## Computed density and band gap for crystals of space group P-43m

The table lists 9 crystals of space group P-43m. For each crystal it gives the density and band gap. All values were calculated with PBEsol+D3 in SIESTA 5.4.2.

```
crystal,density (g/cm³),band gap (eV)
In4As3P,5.40,0.00
AlB3P4,2.76,0.85
Ga4As3P,5.04,0.89
Al3BP4,2.49,1.02
Cd4SeS3,5.18,1.08
Al4As3P,3.38,1.25
Ga3BN4,5.86,2.63
GaB3N4,4.60,3.67
Ca4H3F5,2.75,4.75
```

The highest density belongs to Ga3BN4, with 5.86 g/cm³. The lowest belongs to Al3BP4, with 2.49 g/cm³. The density does not follow the band gap in any clear way here. Split the table by whether the crystals contain aluminium. The 3 that do have a mean density of 2.88 g/cm³. The rest have 4.80 g/cm³.